For 6 crystals of space group P4_2/nmc we collect here the minimum direct gap, volume per atom, lattice parameter c and density, obtained from calculations with PW91 in GPAW.

| crystal | minimum direct gap (eV) | volume per atom (Å³) | c (Å) | density (g/cm³) |
|---|---|---|---|---|
| HfO2 | 4.7 | 11.3 | 5.22 | 10.3 |
| ZrO2 | 4.2 | 11.4 | 5.26 | 6.0 |
| TiO2 | 2.5 | 10.2 | 5.30 | 4.4 |
| SnO2 | 0.9 | 11.8 | 5.51 | 7.1 |
| ZrS2 | 0.9 | 20.8 | 6.40 | 4.1 |
| ZrSe2 | 0.5 | 24.2 | 6.72 | 5.7 |

The minimum direct gap spans a range from 0.5 eV for ZrSe2 to 4.7 eV for HfO2. The minimum direct gap and the lattice parameter c broadly run against each other: where the minimum direct gap is larger, the lattice parameter c is usually smaller.

The calculated densities are likely slightly too low, because PW91 usually gives volumes slightly larger than measured.